## Computed effective electron mass and minimum direct gap for a set of crystals that contain indium

For 15 crystals that contain indium, the effective electron mass and minimum direct gap were calculated with GLLB-SC using GPAW 26.7.0, and the results are collected in the table below. The crystal structures were relaxed beforehand with r2SCAN.

```
crystal            electron mass (mₑ)  minimum direct gap (eV)
InAlSb2 (P3m1)                    0.1                     0.90
InP (zinc blende)                 0.1                     1.37
GaIn3P4 (Amm2)                    0.1                     1.30
AlIn3AsP3 (P3m1)                  0.1                     1.34
AlIn3N4 (C2/m)                    0.1                     1.91
YGaIn2N4 (Pm)                     0.2                     1.67
AlGaIn2P4 (P-4m2)                 0.2                     2.32
YScIn2N4 (Cm)                     0.2                     2.37
In2O3 (Fdd2)                      0.2                     2.20
In2Ge2O7 (Fd-3m)                  0.3                     3.33
Al2GaInO6 (R3)                    0.4                     5.85
AlInB2N4 (Pm)                     0.4                     2.09
RbIn2AgBr8 (P-1)                  0.4                     2.19
Al5InN6 (P3m1)                    0.4                     2.69
Sc3InO6 (Pm)                      0.6                     5.33
```

There is a broad tendency for a larger minimum direct gap to go with a larger effective electron mass. Compare YScIn2N4 with AlInB2N4: the former has the larger minimum direct gap, at 2.37 eV against 2.09 eV, but its effective electron mass of 0.2 mₑ is smaller than the 0.4 mₑ of AlInB2N4. At 5.85 eV, the minimum direct gap of Al2GaInO6 is the largest in the set. At the other end, InAlSb2 has a minimum direct gap of 0.90 eV.